Listed below are the change in volume per atom and distance to the site's neighbours of 20 point defects in crystals that contain niobium, as calculated with PET-OMat-S using UPET.

| crystal | crystal structure | defect | change in volume (%) | mean distance to neighbours (Å) |
|---|---|---|---|---|
| Nb3Ir | Pm-3n | Zr-doped, cell of 32 atoms | 0.6 | 3.0309 |
| TaNbVN3 | P-6 | 5.56% S | 2.8 | 2.3215 |
| Nb2O5 | C2/c | Ge-doped, cell of 28 atoms | 5.0 | 2.3340 |
| KNbO3 | Amm2 | F-doped, cell of 40 atoms | -0.3 | 2.2840 |
| Nb4AlC3 | P6_3/mmc | 16.7% Zn | 0.0 | 3.0299 |
| NbWCN | Pmma | 12.5% Mo | -0.1 | 2.2259 |
| TiNbAl2Ru4 | R-3m | 25% Zn | 0.1 | 2.6766 |
| Nb3Ga3N8 | P-6 | Cd-doped, cell of 28 atoms | 2.8 | 2.1979 |
| YNbO4 | C2/c | 3.12% N | 0.2 | 1.9094 |
| Ta2Nb4AsP5 | Imm2 | 25% Zr | 2.4 | 2.6378 |
| NbSiAs | P4/nmm | V-doped, cell of 24 atoms | -1.3 | 2.6575 |
| NbVO5 | Cc | 5% N | 0.2 | 1.9014 |
| Ti2NbVN4 | Pmmm | 6.25% H | -0.7 | 2.1390 |
| Nb4AsP3 | C2 | 8.33% Si | 0.4 | 2.6223 |
| LiNbO3 | R3c | Gd-doped, cell of 40 atoms | 2.8 | 2.2267 |
| NbN | NiAs type | 25% P | 11.2 | 2.5734 |
| Nb2Ag2N3F3 | C2 | 12.5% Co | -0.1 | 2.2012 |
| NbCu3Se4 | P-43m | As-doped, cell of 32 atoms | -0.1 | 2.4482 |
| TiNbC2 | R-3m | N-doped, cell of 28 atoms | -0.3 | 2.2232 |
| La2TaNbO8 | P2 | Lu-doped, cell of 24 atoms | -3.4 | 2.4093 |

The distance to the site's neighbours ranges from 1.9014 Å for NbVO5 with 5% N to 3.0309 Å for Zr-doped Nb3Ir. The change in volume per atom does not follow the distance to the site's neighbours in any clear way for these crystals.